## Crystals of space group R3m that contain phosphorus: estimated Vickers hardness, formation energy and lattice parameter c

For 7 crystals of space group R3m that contain phosphorus, I give the estimated Vickers hardness, formation energy and lattice parameter c below. These are calculated values, obtained with PBEsol as implemented in GPAW.

| crystal | estimated Vickers hardness (GPa) | formation energy (eV/atom) | c (Å) |
|---|---|---|---|
| Al2PN | 6.52 | -0.667 | 17.456 |
| Al2AsP | 6.38 | -0.497 | 19.330 |
| AlInP2 | 5.75 | -0.378 | 19.651 |
| In2AsP | 4.41 | -0.208 | 20.698 |
| AlInSbP | 4.55 | -0.201 | 20.706 |
| InBSbP | 7.10 | 0.112 | 19.555 |
| InBAsP | 6.90 | 0.123 | 18.991 |

I find the highest estimated Vickers hardness for InBSbP (7.10 GPa) and the lowest for In2AsP (4.41 GPa). I see a tendency for a larger lattice parameter c to go with a lower estimated Vickers hardness. It is not without exceptions. Compare InBSbP with Al2PN: InBSbP has the larger lattice parameter c (19.555 Å versus 17.456 Å), but an estimated Vickers hardness (7.10 GPa) that is higher than that of Al2PN (6.52 GPa).

A calculation like this cannot tell me whether all of these crystals can be made. Some of them are known only on paper.